Gap between filled and empty levels, maximum atomic spin moment and substitution energy for a set of cobalt-doped crystals

Here are 11 cobalt-doped crystals with their gap between filled and empty levels, maximum atomic spin moment and substitution energy. None of these numbers were measured. They come from r2SCAN calculations run in the unnamed plane-wave code.

| crystal | crystal structure | defect | gap between filled and empty levels (eV) | max. spin moment of an atom (μB) | substitution energy (eV) |
|---|---|---|---|---|---|
| ZnS | R3m | Co-doped, cell of 30 atoms | 1.78 | 2.43 | 1.063 |
| GeO2 | P4_12_12 | Co-doped, cell of 24 atoms | 1.52 | 3.14 | 3.395 |
| MgAl2O4 | Cmcm | Co-doped, cell of 70 atoms | 1.14 | 2.97 | 5.611 |
| BaCu2O2 | I4_1/amd | Co-doped, cell of 30 atoms | 1.02 | 1.80 | 0.297 |
| LiAlO2 | P4_12_12 | Co-doped, cell of 32 atoms | 0.90 | 2.80 | 5.894 |
| SiN2 | Pa-3 | Co-doped, cell of 48 atoms | 0.59 | 0.80 | 3.124 |
| SrTiO3 | I4/mcm | Co-doped, cell of 40 atoms | 0.02 | 3.27 | 8.161 |
| GaP | zinc blende | Co-doped, cell of 54 atoms | 0.00 | 1.86 | 1.612 |
| CrFeO3 | R-3 | Co-doped, cell of 40 atoms | 0.00 | 3.77 | 1.337 |
| CuBC4N4 | P-43m | Co-doped, cell of 40 atoms | 0.00 | 1.98 | 0.661 |
| HgTe | zinc blende | Co-doped, cell of 32 atoms | 0.00 | 2.33 | 0.450 |

Does the gap between filled and empty levels follow the substitution energy here? Not in any clear way.

Each defect is neutral. Its energy is given for atoms exchanged with the pure elements.